Computed density of states near the Fermi level and density across crystals that contain yttrium

This table collects 10 crystals that contain yttrium. Their density of states near the Fermi level and density were calculated with VASP 6.6.1 at the LAK level. The mean atomic mass is not a calculated result. It follows directly from the formula.

```
crystal    structure  mean atomic mass (u)  DOS within 0.2 eV of the Fermi level (states/eV per atom)  density (g/cm³)
YPt3      Cu3Au type                168.54                                                       0.71            15.49
YGa3      Cu3Au type                 74.52                                                       0.39             6.11
YGa2          P6/mmm                 76.12                                                       0.36             5.87
YCu        CsCl type                 76.23                                                       0.58             5.76
YSe        rock salt                 83.94                                                       0.51             5.63
KYNb2O6        I-42m                 40.98                                                       0.41             5.28
YAlNi          P-62m                 58.19                                                       0.72             5.17
YAl2Ge2        P-3m1                 57.63                                                       0.30             4.51
Y6Al2N         Fm-3m                 66.82                                                       0.88             4.38
YAl2     cubic Laves                 47.62                                                       0.54             3.87
```

Among the crystals in the table, YPt3 has the highest density at 15.49 g/cm³, and YAl2 has the lowest at 3.87 g/cm³. As a rule of thumb for this set, the higher the density, the higher the mean atomic mass, with some exceptions.

The trend does not hold for YGa3 and YSe. YGa3 has a higher density than YSe (6.11 g/cm³ and 5.63 g/cm³). Its mean atomic mass of 74.52 u is still lower than the 83.94 u of YSe. Even with heavier atoms, YSe is less dense than YGa3, since its volume per atom of 24.770 Å³ is larger than the 20.245 Å³ of YGa3. KYNb2O6 and Y6Al2N form another exception. The density of KYNb2O6 is 5.28 g/cm³ and that of Y6Al2N is 4.38 g/cm³, so KYNb2O6 has the higher density of the two. Its mean atomic mass, however, is lower: 40.98 u for KYNb2O6 against 66.82 u for Y6Al2N. Although its atoms are heavier, Y6Al2N is the less dense of the two because they take up more room, 25.356 Å³ per atom against 12.884 Å³ for KYNb2O6. The 4 crystals that contain aluminium have a mean density of 4.48 g/cm³. The others average 7.36 g/cm³.